### Change in volume per atom and distance to the site's neighbours for point defects in crystals that contain selenium

Each of the 13 point defects in crystals that contain selenium below appears with its change in volume per atom and distance to the site's neighbours, computed with MACE-MPA-0+D3(BJ) in MACE 0.3.16.

```
crystal	crystal structure	defect	change in volume (%)	mean distance to neighbours (Å)
TiSn3Se8	P-3m1	Sb-doped, cell of 36 atoms	-0.05	2.711
Cd4Te3Se	P-43m	Cl-doped, cell of 32 atoms	-1.12	2.828
ZnPbSeS	P3m1	12.5% Al	1.05	2.368
WMoSe2S2	P-3m1	Nb-doped, cell of 36 atoms	0.48	2.510
Zn2HgSeS2	P3m1	25% Al	-1.26	2.418
Sb2SeSI2	P2_1/m	Ti-doped, cell of 24 atoms	-0.28	2.368
HfSeS	P3m1	N-doped, cell of 27 atoms	-1.42	2.043
ZnHg3Se2S2	Pmm2	P-doped, cell of 32 atoms	-0.15	2.422
GaIn3TeSe3	P3m1	Br-doped, cell of 32 atoms	-0.51	2.804
GaIn3Se3S	P3m1	Sb-doped, cell of 32 atoms	0.08	2.646
Ga2Se3	I4_1md	Cl-doped, cell of 40 atoms	-0.75	2.545
ZrSe2	CdI2 type	P-doped, cell of 27 atoms	-0.51	2.539
ZrSeS	P3m1	Sb-doped, cell of 27 atoms	0.07	3.018
```

No clear connection between distance to the site's neighbours and change in volume per atom appears in these data. At 3.018 Å, the distance to the site's neighbours of Sb-doped ZrSeS is the largest in the table, while N-doped HfSeS has the smallest, 2.043 Å.